We calculated the density, density of states near the Fermi level and lattice parameter a of 6 crystals of space group P4/mbm with r2SCAN+SOC, using the unnamed plane-wave code, and collect the results in the table below.

| crystal | density (g/cm³) | DOS within 0.2 eV of the Fermi level (states/eV per atom) | a (Å) |
|---|---|---|---|
| Th3Al2 | 9.0 | 1.1 | 8.54 |
| Th3Pb2 | 11.7 | 0.9 | 8.57 |
| Th3Ge2 | 10.5 | 0.8 | 8.00 |
| Th3Si2 | 9.7 | 0.8 | 7.85 |
| Zr2TaGe2 | 9.2 | 0.4 | 6.97 |
| Zr2WSi2 | 8.2 | 0.3 | 6.70 |

A larger lattice parameter a is, for most of the crystals, accompanied by a higher density. For Th3Al2 and Th3Si2 the trend is reversed: Th3Al2 has the larger lattice parameter a of the two (8.54 Å against 7.85 Å), while its density is lower (9.0 g/cm³ against 9.7 g/cm³).

A comparison of Th3Al2 and Th3Pb2 reveals a clear difference in density (9.0 g/cm³ and 11.7 g/cm³) despite nearly equal values of the lattice parameter a (8.54 Å and 8.57 Å). With a density of 11.7 g/cm³, Th3Pb2 stands at the upper end of the range, while Zr2WSi2, at 8.2 g/cm³, marks the lower end.